### Calculated maximum atomic spin moment and gap between filled and empty levels for point defects in crystals that contain oxygen

This table collects calculated maximum atomic spin moment and gap between filled and empty levels for 8 point defects in crystals that contain oxygen. The method throughout is HSE06, and the program is VASP 6.6.1. Before these calculations, the structures had been relaxed with another method, r2SCAN.

```
crystal    crystal structure                                      defect  max. spin moment of an atom (μB)  gap between filled and empty levels (eV)
GeO2                P4_12_12                  In-doped, cell of 24 atoms                              0.43                                      2.36
LaAlO3                  R-3c                                    12.5% Ru                              0.81                                      2.18
PbTiO3                  P4mm                  Cr-doped, cell of 40 atoms                              2.08                                      1.50
BiFeO3                   R3c                   K-doped, cell of 40 atoms                              4.12                                      1.49
Na14Mn2O9                P-3  Na vacancy (site 3 of 3), cell of 24 atoms                              4.42                                      1.40
BaTiO3                  Amm2         Ti-on-Ba antisite, cell of 30 atoms                              1.43                                      0.43
LiO                 P6_3/mmc                                      25% As                              0.45                                      0.00
BeO                 wurtzite                                     2.78% P                              0.35                                      0.00
```

No clear connection between the maximum atomic spin moment and the gap between filled and empty levels can be seen in these data. Of the crystals listed, the Na vacancy in Na14Mn2O9 has the largest maximum atomic spin moment, at 4.42 μB, and BeO with 2.78% P has the smallest maximum atomic spin moment, at 0.35 μB.